## Table of formation energy, volume per atom and band gap for crystals that contain silver

The following formation energy, volume per atom and band gap of 11 crystals that contain silver were calculated with the unnamed plane-wave code at the HSE06 level.

| crystal | formation energy (eV/atom) | volume per atom (Å³) | band gap (eV) |
|---|---|---|---|
| Ag2SeO4 (Fddd) | -0.487 | 15.34 | 2.4 |
| BaAgSeF (P4/nmm) | -2.214 | 22.65 | 2.2 |
| GaAgSe2 (I-42d) | -0.580 | 25.13 | 1.4 |
| Ga2CuAgTeSe3 (P1) | -0.540 | 24.96 | 1.3 |
| Na4Ag5P3 (P-1) | -0.146 | 32.86 | 1.0 |
| CuAgHgSiTe4 (I-4) | -0.219 | 29.85 | 0.7 |
| Ag5Pt3 (R-3m) | -0.041 | 16.40 | 0.0 |
| TiAlAg2 (P4/mmm) | -0.038 | 16.81 | 0.0 |
| Zr3Al3Ag2Pd (P-62m) | -0.501 | 18.30 | 0.0 |
| In7Ag (P-6m2) | 0.035 | 25.59 | 0.0 |
| Co2Cu2AgAuSn2 (Pmmm) | 0.280 | 14.85 | 0.0 |

A larger band gap generally goes with a lower formation energy across these crystals. The tendency does not hold for Na4Ag5P3 and Zr3Al3Ag2Pd. With a larger band gap (1.0 eV against 0.0 eV), Na4Ag5P3 still has a higher formation energy (-0.146 eV/atom against -0.501 eV/atom). For the 4 crystals that contain selenium, the mean formation energy comes to -0.955 eV/atom, while the other crystals give -0.090 eV/atom.